The table lists the elastic constant C33, elastic constant C11, formation energy and volume per atom of 17 crystals that contain silicon, calculated with SevenNet-0 in SevenNet 0.13.0.

```
crystal,structure,C33 (GPa),C11 (GPa),formation energy (eV/atom),volume per atom (Å³)
HfMnIn2Si2,P-3m1,125,119,0.11,18.454
Si9Sn,I-4,120,125,0.03,21.476
HfTiIn2Si2,P-3m1,185,128,-0.01,18.791
ZnCuSi,P-62m,139,131,0.05,14.481
La2Ti3AuSi4,P-4m2,174,133,-0.74,19.788
HfNbIn2Si2,P-3m1,189,134,0.10,19.003
ZrSi5Ge3C3,P3m1,221,141,0.09,16.352
Ni4PtSi10,R-3m,191,176,-0.39,13.868
Ti5Pt5Si2Ge3,R3m,180,178,-0.93,17.601
Pt6SiGe2,P-62m,178,187,-0.46,15.615
Mg2SiSnN4,I-4,188,201,-0.77,12.557
Zr2HfSiO8,I-4,298,226,-3.25,10.956
Ru4SiGe,P-6m2,315,255,-0.21,13.852
SnSiO4,I-4m2,246,270,-1.94,11.593
WSi2,P6_222,248,279,-0.38,13.664
Zr3Si3N8,R-3m,436,319,-1.02,11.096
ZrSi5C6,P3m1,391,351,-0.20,11.376
```

Of the crystals listed, ZrSi5C6 has the highest elastic constant C11 (351 GPa) and HfMnIn2Si2 the lowest elastic constant C11 (119 GPa). Where the elastic constant C11 is higher, the elastic constant C33 is usually higher as well. The tendency does not hold for Pt6SiGe2 and HfNbIn2Si2. The elastic constant C11 of Pt6SiGe2 is higher, 187 GPa against 134 GPa, but its elastic constant C33, 178 GPa, is lower than that of HfNbIn2Si2, 189 GPa. One more deviation occurs between Mg2SiSnN4 and ZrSi5Ge3C3. Despite the higher elastic constant C11 of Mg2SiSnN4 (201 GPa, compared with 141 GPa for ZrSi5Ge3C3), its elastic constant C33 is lower: 188 GPa against 221 GPa.